### Band gap, density and volume per atom of crystals of two elements

For 13 crystals of two elements, the band gap, density and volume per atom were calculated with PBE0 using VASP. The values are given below.

| crystal | structure | band gap (eV) | density (g/cm³) | volume per atom (Å³) |
|---|---|---|---|---|
| NaI | CsCl type | 3.92 | 3.8 | 33 |
| KCl | rock salt | 7.18 | 1.9 | 32 |
| SiS2 | Ibam | 4.65 | 2.1 | 24 |
| GaSb | I-4m2 | 0.00 | 6.9 | 23 |
| Na2S | antifluorite | 4.19 | 1.9 | 23 |
| NaCl | I4/mmm | 7.18 | 2.2 | 22 |
| HfS2 | CdI2 type | 2.55 | 6.0 | 22 |
| SrO | P6_3/mmc | 4.69 | 4.2 | 20 |
| NaH | P6_3/mmc | 4.96 | 1.2 | 16 |
| SnO | rock salt | 1.75 | 6.8 | 16 |
| CuAu | P4/mmm | 0.00 | 14.6 | 15 |
| GaN | wurtzite | 3.93 | 6.1 | 11 |
| SiO2 | P4_2/nmc | 7.93 | 3.1 | 11 |

Where a crystal has a higher density than another, its band gap is in most cases smaller. Exceptions exist, such as SiO2 compared with Na2S. The density of SiO2 (3.1 g/cm³) is higher than that of Na2S (1.9 g/cm³), but its band gap (7.93 eV) is larger than 4.19 eV.